For 6 crystals of space group Pmn2_1 that contain selenium, the band gap, density and mean nearest-neighbour distance were calculated with LDA using CP2K. The results are tabulated below. The column for mean atomic mass came from the chemical formula alone, not from any calculation.

```
crystal	band gap (eV)	mean atomic mass (u)	density (g/cm³)	mean nearest-neighbour distance (Å)
Sn2SeS	0.509	87.1	5.932	2.672
Cd2TeSe	0.306	107.8	5.892	2.658
Sb4Se3S3	0.809	82.0	5.519	2.593
Zn2TeSe	0.801	84.3	5.719	2.467
GaInSeS	0.799	73.9	5.569	2.433
FeTeSe	0.162	87.5	8.040	2.406
```

At the top of the range for band gap stood Sb4Se3S3 with 0.809 eV, and at the bottom stood FeTeSe with 0.162 eV. In most cases, a crystal with a larger band gap showed a lower density. Sn2SeS and Cd2TeSe were one exception. Although Sn2SeS had the larger band gap (0.509 eV, against 0.306 eV for Cd2TeSe), its density of 5.932 g/cm³ was higher than the 5.892 g/cm³ of Cd2TeSe. Mean band gap: 0.706 eV for the 3 crystals that contain sulfur, 0.423 eV for the others. With LDA, calculated band gaps usually came out smaller than measured values.